The table below lists the band gaps of 10 crystals that contain oxygen, which we calculate with SCAN in GPAW 26.7.0. We take the structures from an earlier relaxation with PBEsol. The formula gives the mean atomic mass, so no calculation enters it.

```
crystal    structure  mean atomic mass (u)  band gap (eV)
MgO        rock salt                 20.15          5.640
CaZr2PbO6       Amm2                 52.57          3.599
SnO2            Imma                 50.24          2.335
LuScO3          P3m1                 53.58          4.071
SnO2          P6_222                 50.24          2.527
AlGaO3           R32                 28.94          4.765
Hf3TiO8        P-4m2                 59.28          2.815
ZrAl2PbO6     P4/mmm                 44.84          2.234
LiLaSO        P4/nmm                 48.48          3.696
HfO2          rutile                 70.16          4.457
```

Across the table, mean atomic mass and band gap vary without a clear pattern between them. At the top of the range for band gap stands MgO with 5.640 eV. At the bottom stands ZrAl2PbO6 with 2.234 eV.